## Point defects in crystals that contain yttrium, computed maximum atomic spin moment and maximum gap near the Fermi level

Below are the maximum atomic spin moment and maximum gap near the Fermi level of 10 point defects in crystals that contain yttrium, each obtained from a PBE calculation in VASP. Structures: relaxed with PBEsol before these calculations.

```
crystal   crystal structure                                                   defect  max. spin moment of an atom (μB)  max. gap near the Fermi level (eV)
Y3ScO6                 P3m1                               Cl-doped, cell of 30 atoms                             0.140                               3.354
Y2O3                  P-3m1                         H interstitial, cell of 31 atoms                             0.189                               3.794
LaYNb2O8                 C2        La-on-Nb antisite (site 2 of 2), cell of 24 atoms                             0.313                               3.501
LuYF6                  P2/m  F vacancy (next to 3 F, 2 Lu and 1 Y), cell of 31 atoms                             0.173                               5.080
LaYAl2O6                R32                               Cd-doped, cell of 40 atoms                             0.107                               4.453
Y2Si2O7                C2/m                               Al-doped, cell of 33 atoms                             0.320                               4.837
La5YO9                   Cm                        Li interstitial, cell of 31 atoms                             0.073                               3.219
YNbO4                  P2_1                             Nb vacancy, cell of 23 atoms                             0.420                               2.101
YAlO3                  Imma                              Y vacancy, cell of 39 atoms                             0.441                               4.591
YGaO3                   R32                             Ga vacancy, cell of 39 atoms                             0.174                               3.369
```

The F vacancy in LuYF6 has the largest maximum gap near the Fermi level in the table (5.080 eV), and the Nb vacancy in YNbO4 has the smallest maximum gap near the Fermi level (2.101 eV). Sorting by the maximum gap near the Fermi level gives no recognizable order in the maximum atomic spin moment.